For 11 crystals that contain nitrogen, the density and mean nearest-neighbour distance given here were calculated with optB86b-vdW, using VASP 6.6.1. The mean atomic mass in the table is not a result of the calculations but follows directly from the chemical formula.

\begin{tabular}{lrrrr}
\hline
crystal & structure & mean atomic mass (u) & density (g/cm³) & mean nearest-neighbour distance (Å) \\
\hline
Hf3C2N & I4/mmm & 95.6 & 13.1 & 2.287 \\
Zr2Hf2CN3 & C2/m & 74.2 & 10.3 & 2.272 \\
Hf3Mo3C2N4 & P3m1 & 75.3 & 11.2 & 2.221 \\
Ta2WN3 & Amm2 & 98.0 & 15.3 & 2.213 \\
GaInN2 & R-3m & 53.1 & 7.9 & 2.201 \\
TiTa2N3 & Amm2 & 75.3 & 11.9 & 2.195 \\
NbMo2CN2 & P3m1 & 54.1 & 8.6 & 2.181 \\
MoN & NiAs type & 55.0 & 9.2 & 2.171 \\
MoN & rock salt & 55.0 & 9.0 & 2.157 \\
Hf2Ti3C2N3 & I4/mmm & 56.7 & 8.8 & 2.124 \\
NaCNO & R3m & 16.3 & 1.9 & 1.511 \\
\hline
\end{tabular}

Of all entries, the mean nearest-neighbour distance is largest for Hf3C2N and smallest for NaCNO, the values being 2.287 Å and 1.511 Å respectively. The mean nearest-neighbour distance and the density tend to increase together: where the mean nearest-neighbour distance is larger, the density is mostly higher too. One departure from this pattern concerns GaInN2 and MoN (NiAs type). The mean nearest-neighbour distance of GaInN2 is larger (2.201 Å against 2.171 Å), while its density is lower (7.9 g/cm³ against 9.2 g/cm³).